For 8 crystals of space group Cm that contain sulfur, the table gives the formation energy and band gap as calculated with r2SCAN. The calculations were run in VASP. The mean atomic mass needs no calculation of this kind, since it follows from the formula of each crystal.

| crystal | formation energy (eV/atom) | band gap (eV) | mean atomic mass (u) |
|---|---|---|---|
| In4Te5S | −0.48 | 0.93 | 112.9 |
| Cd3Te2S | −0.61 | 0.71 | 104.1 |
| Hf5SN5O | −2.11 | 0.00 | 84.2 |
| Ge2As2Te3S2 | −0.01 | 0.22 | 82.4 |
| Ge4TeSe2S5 | −0.15 | 0.00 | 61.4 |
| Cu2SnS3 | −0.36 | 0.00 | 57.0 |
| Mg4ZnHgSe2S4 | −1.24 | 2.01 | 54.1 |
| MgTiS3 | −1.46 | 0.27 | 33.7 |

The band gap does not follow the formation energy in any obvious pattern here.